We calculated the ionisation energy, electron affinity and band gap of 10 films that contain cadmium at the HSE06@PBE level with GPAW 26.7.0. The values are listed in the table below. The atomic positions and cell parameters used were those obtained from a previous r2SCAN relaxation.

<table>
<tr><th>crystal</th><th>crystal structure</th><th>film</th><th>ionisation energy (eV)</th><th>electron affinity (eV)</th><th>band gap (eV)</th></tr>
<tr><td>CdF2(111)</td><td>fluorite</td><td>15.6 Å</td><td>9.899</td><td>4.7</td><td>5.19</td></tr>
<tr><td>Zn2CdO3(110)</td><td>Cmc2_1</td><td>10.1 Å</td><td>7.075</td><td>4.8</td><td>2.28</td></tr>
<tr><td>MgZn2Cd3O6(10-10)</td><td>P31m</td><td>15.2 Å</td><td>6.885</td><td>4.8</td><td>2.09</td></tr>
<tr><td>CdZnS2(11-20)</td><td>P3m1</td><td>7.9 Å</td><td>6.858</td><td>3.7</td><td>3.14</td></tr>
<tr><td>MgCdTe2(11-20)</td><td>P3m1</td><td>9.2 Å</td><td>6.090</td><td>3.3</td><td>2.75</td></tr>
<tr><td>Cd2TeSe(11-20)</td><td>P3m1</td><td>6.7 Å</td><td>6.080</td><td>3.7</td><td>2.38</td></tr>
<tr><td>ZnCd2Te3(100)</td><td>Imm2</td><td>4.5 Å</td><td>5.848</td><td>3.0</td><td>2.81</td></tr>
<tr><td>MgCd2C3N6(010)</td><td>C2/m</td><td>10.3 Å</td><td>5.742</td><td>2.4</td><td>3.39</td></tr>
<tr><td>BaCd2As2(10-11)</td><td>P-3m1</td><td>13.9 Å</td><td>4.642</td><td>3.7</td><td>0.92</td></tr>
<tr><td>BaCd2P2(11-20)</td><td>P-3m1</td><td>4.5 Å</td><td>4.340</td><td>2.7</td><td>1.66</td></tr>
</table>

- On the whole, the electron affinity tends to be larger where the ionisation energy is higher.
- A comparison of MgCdTe2(11-20) and BaCd2As2(10-11) runs against this tendency. MgCdTe2(11-20) has the higher ionisation energy of the two (6.090 eV against 4.642 eV), while its electron affinity (3.3 eV) is smaller than that of BaCd2As2(10-11) (3.7 eV).
- Although the ionisation energy is nearly identical for MgZn2Cd3O6(10-10) (6.885 eV) and CdZnS2(11-20) (6.858 eV), their electron affinities differ markedly, at 4.8 eV and 3.7 eV.